Calculated minimum direct gaps for crystals that contain indium

Using GPAW 26.7.0 and r2SCAN, the minimum direct gaps were calculated for 6 crystals that contain indium, as listed in the table below. Each crystal structure had first been relaxed with PBEsol, and these calculations build on that. Unlike the other columns, the mean atomic mass is not computed but simply read off from the formula.

```
crystal             minimum direct gap (eV)  mean atomic mass (u)
Sc2AlInO6 (P-6m2)                      3.29                    33
ScGa2InN4 (P-42m)                      2.31                    44
MgIn2O4 (spinel)                       2.60                    45
ScIn2Cu3O6 (C2/m)                      1.88                    47
GaIn2Cu3O6 (P-3m1)                     1.30                    49
AlGaInAs3 (Cm)                         1.08                    73
```

The largest minimum direct gap belongs to Sc2AlInO6, and the smallest to AlGaInAs3. A higher mean atomic mass tends to come with a smaller minimum direct gap in this table. It does not hold for MgIn2O4 and ScGa2InN4. Here the crystal with the higher mean atomic mass, MgIn2O4 (45 u against 44 u), is also the one whose minimum direct gap is larger (2.60 eV against 2.31 eV). On average, the minimum direct gap comes to 1.56 eV for the 3 crystals that contain gallium and to 2.59 eV for the remaining ones.